I ran LDA calculations in GPAW 26.7.0 for 12 crystals of space group I4/mmm, and the table gives the densities of states near the Fermi level that came out of them. For the structures themselves I relied on a prior relaxation with PBEsol. The mean atomic mass is given by the formula and does not depend on the calculations.

| crystal | mean atomic mass (u) | DOS within 0.2 eV of the Fermi level (states/eV per atom) |
|---|---|---|
| CeGa2Co2 | 79.5 | 1.20 |
| CeNi2Si2 | 62.7 | 1.14 |
| KNi2Se2 | 62.9 | 1.06 |
| ScNi2Ge2 | 61.5 | 0.76 |
| ScNi2Si2 | 43.7 | 0.69 |
| SrFe2As2 | 69.8 | 0.57 |
| CaHg2As2 | 118.2 | 0.40 |
| SrHg2As2 | 127.7 | 0.39 |
| BaHg2As2 | 137.7 | 0.37 |
| BaRu2P2 | 80.3 | 0.32 |
| CdHg2 | 171.2 | 0.30 |
| CdAg2 | 109.4 | 0.27 |

On the whole, the density of states near the Fermi level is lower where the mean atomic mass is higher, though not in every case. CeGa2Co2 and ScNi2Si2 go against this: with 79.5 u against 43.7 u, CeGa2Co2 has the higher mean atomic mass, while its density of states near the Fermi level (1.20 states/eV per atom) is higher than that of ScNi2Si2 (0.69 states/eV per atom). A further exception is BaHg2As2. Its mean atomic mass is higher than that of CdAg2 (137.7 u against 109.4 u), yet its density of states near the Fermi level is higher (0.37 states/eV per atom against 0.27 states/eV per atom). I find almost the same mean atomic mass for CeNi2Si2 and ScNi2Ge2, 62.7 u against 61.5 u, while the density of states near the Fermi level differs clearly: 1.14 states/eV per atom against 0.76 states/eV per atom. The highest density of states near the Fermi level in the table belongs to CeGa2Co2, at 1.20 states/eV per atom, and the lowest to CdAg2, at 0.27 states/eV per atom.